Calculations with WC in FLEUR were carried out for 8 crystals that contain sodium, and the resulting band gaps are tabulated below. The calculations were performed on structures previously relaxed with r2SCAN. No calculation is needed for the mean atomic mass, which is determined by the formula of each crystal.

```
crystal              mean atomic mass (u)  band gap (eV)
NaLaZr2O6 (P4/mmm)                  44.03            3.1
Na3LiO2 (Pn-3m)                     17.98            2.5
NaBiTe2 (I4_1/amd)                 121.79            0.4
NaLiBi2Te4 (I-4m2)                 119.79            0.4
Na2Cu2TeSe (P4mm)                   63.27            0.2
NaBi2 (cubic Laves)                146.98            0.0
NaPt3C (P6/mmm)                    124.05            0.0
NaAlPt3 (P6/mmm)                   127.04            0.0
```

Crystals with a larger band gap are generally found to have a lower mean atomic mass, although the trend is not followed in every case. If NaBiTe2 is compared with Na2Cu2TeSe, the tendency is seen to be reversed. The band gap of NaBiTe2 (0.4 eV) is larger than that of Na2Cu2TeSe (0.2 eV), whereas its mean atomic mass (121.79 u) is higher than that of Na2Cu2TeSe (63.27 u). Calculations of this kind do not show whether all of these crystals can be made, and some of them exist only on paper.